Calculated minimum direct gap and surface energy of films that contain oxygen

Each row of the table is one of 16 films that contain oxygen. The columns give the minimum direct gap and surface energy. These are results of PBE calculations in VASP 6.6.1.

| crystal | crystal structure | film | minimum direct gap (eV) | surface energy (J/m²) |
|---|---|---|---|---|
| CO2(100) | P4_12_12 | 10.2 Å | 5.183 | -0.668 |
| LaTi2TaO8(100) | I-4m2 | 10.6 Å | 2.780 | 0.198 |
| ZrSO(100) | P4/nmm | 3.6 Å | 2.256 | 0.295 |
| TiSnPb2O6(100) | I4/m | 5.7 Å | 2.431 | 0.330 |
| KLaPdO3(100) | C2/m | 6.5 Å | 0.617 | 0.502 |
| Zr2SiSnO8(100) | I-4m2 | 10.2 Å | 2.678 | 0.559 |
| Zn3CdO4(11-20) | P3m1 | 6.7 Å | 1.101 | 0.704 |
| LiLaTiO4(100) | P4/nmm | 7.5 Å | 2.982 | 0.756 |
| AlAuO2(10-10) | P6_3/mmc | 12.7 Å | 1.125 | 0.838 |
| Sr2ZrSnO6(100) | I4/m | 5.8 Å | 3.044 | 0.914 |
| ScTaO4(010) | C2/c | 5.4 Å | 3.680 | 0.955 |
| ZrO2(100) | P4_2/mnm | 4.9 Å | 4.322 | 0.975 |
| LaAlO3(11-20) | R-3c | 8.1 Å | 3.796 | 1.161 |
| Y2O3(11-20) | P-3m1 | 9.2 Å | 2.665 | 1.395 |
| Mg3Zn2O5(001) | Immm | 15.1 Å | 1.266 | 1.461 |
| TiO2(001) | P4_2/mnm | 7.4 Å | 1.587 | 1.565 |

The minimum direct gap does not tell us much about the surface energy here. TiO2(001) has the highest surface energy, with 1.565 J/m². CO2(100) has the lowest, with -0.668 J/m².